# Project table of crystals of space group R-3m with density of states near the Fermi level and Fermi velocity

This table holds the density of states near the Fermi level and Fermi velocity for 13 crystals of space group R-3m. None of it is measured: the numbers were computed with PW91, using FLEUR. We did not relax the structures again here. They come from an earlier relaxation with PBEsol.

\begin{tabular}{lrr}
\hline
crystal & DOS within 0.2 eV of the Fermi level (states/eV per atom) & mean Fermi velocity (×10⁵ m/s) \\
\hline
TiAlC2 & 0.45 & 4.624 \\
Zr2SN & 0.39 & 5.661 \\
Zn2TeSe & 0.31 & 6.227 \\
ZrAlC2 & 0.58 & 4.348 \\
Ti2CN & 0.32 & 6.048 \\
Zr2CN & 0.25 & 8.169 \\
NbRu & 1.24 & 4.338 \\
CoRu & 1.36 & 4.116 \\
AgPt & 0.40 & 8.499 \\
AlCu & 0.33 & 9.640 \\
Hf2CN & 0.22 & 9.024 \\
Fe2NiRu & 1.17 & 2.937 \\
VAlC2 & 0.25 & 5.243 \\
\hline
\end{tabular}

Where the density of states near the Fermi level is higher, the Fermi velocity is usually lower. Take AgPt (density of states near the Fermi level 0.40 states/eV per atom, Fermi velocity 8.499 ×10⁵ m/s) and VAlC2 (density of states near the Fermi level 0.25 states/eV per atom, Fermi velocity 5.243 ×10⁵ m/s). The first has the higher density of states near the Fermi level, but its Fermi velocity is higher, which goes against the trend.